For 10 crystals that contain sulfur, the effective electron mass and Poisson's ratio were computed with VASP using PBEsol. The values are collected in the table below.

```
crystal             electron mass (mₑ)  Poisson's ratio
Zn4TeSe2S (I-42m)                  0.1             0.30
Be3Cd3Se5S (P3m1)                  0.2             0.33
In2CdS4 (I-4)                      0.2             0.27
Al3CuAs2S2 (P-4m2)                 0.2             0.30
Mg3Zn2CdS6 (C2)                    0.2             0.35
Mg4CdS5 (I-4m2)                    0.2             0.36
GaIn3S4 (Pm)                       0.3             0.23
NaIrS2 (P-3m1)                     0.4             0.28
CaAl2S4 (spinel)                   0.5             0.41
ZnSO4 (I-4)                        0.6             0.26
```

Within this set, CaAl2S4 shows the highest Poisson's ratio and GaIn3S4 the lowest. Ordering the crystals by Poisson's ratio does not bring any clear order into their values of effective electron mass.